## Computed density of states near the Fermi level and net spin moment per atom of sheets that contain sulfur

I calculated the density of states near the Fermi level and net spin moment per atom of 9 sheets that contain sulfur with LDA, using VASP 6.6.1, and collected the results in the following table. For the geometry, structures that had previously been relaxed with PBE+D3(BJ) were used.

| crystal | form | DOS within 0.2 eV of the Fermi level (states/eV per atom) | net moment per atom (μB) |
|---|---|---|---|
| TiVS4 | 2 layers | 0.597 | 0.00 |
| V4Te6SeS | single layer | 0.860 | 0.08 |
| VSnSeS3 | 2 layers | 0.549 | 0.09 |
| VSnS4 | 3 layers | 0.469 | 0.10 |
| VS2 | 4 layers | 0.896 | 0.12 |
| HfVS4 | 2 layers | 0.590 | 0.13 |
| VSeS | 2 layers | 0.772 | 0.21 |
| Fe2TeS | single layer | 0.743 | 0.25 |
| MnS2 | turned 180°, S over Mn | 0.539 | 0.89 |

Across the table, the density of states near the Fermi level did not follow the net spin moment per atom in any clear way. At the top end, the net spin moment per atom of MnS2 was 0.89 μB. At the bottom end was TiVS4, with a net spin moment per atom of 0.00 μB.